## The density and electronic permittivity of crystals that contain oxygen

Listed are 8 crystals that contain oxygen with their density and electronic permittivity, each calculated with r2SCAN in the unnamed code.

```
crystal,density (g/cm³),electronic relative permittivity
Ca4As2O (I4/mmm),3.42,6.92
Pb3O4 (Pbam),9.54,5.91
BiBrO (Pnma),7.52,5.75
CdTiO3 (R-3),5.85,5.18
ScNbO4 (P2/c),4.80,4.98
BaZnSO (Cmcm),5.33,4.75
Ca2LaTaO6 (C2/m),5.76,4.12
Ba3SrO4 (Pm-3m),5.74,3.80
```

No clear relation between electronic permittivity and density emerges from the table. Of the crystals listed, Pb3O4 has the highest density, at 9.54 g/cm³, and Ca4As2O the lowest density, at 3.42 g/cm³.